The table holds calculated Poisson's ratio and volume per atom of 8 crystals of space group R3. Method: PBEsol. Program: CP2K.

\begin{tabular}{lrr}
\hline
crystal & Poisson's ratio & volume per atom (Å³) \\
\hline
Ge7Te6Se & 0.215 & 26.696 \\
LiTa2AgO6 & 0.282 & 11.371 \\
Sc3AlO6 & 0.292 & 10.772 \\
AlIn3O6 & 0.310 & 11.762 \\
AlGaIn2O6 & 0.313 & 11.061 \\
CaCdSn2O6 & 0.321 & 13.640 \\
LuTaPb2O6 & 0.338 & 15.155 \\
Zn2GeSnO6 & 0.365 & 10.914 \\
\hline
\end{tabular}

Ge7Te6Se has the largest volume per atom in the table, 26.696 Å³. The smallest volume per atom belongs to Sc3AlO6, with 10.772 Å³. No clear link between the Poisson's ratio and the volume per atom appears here.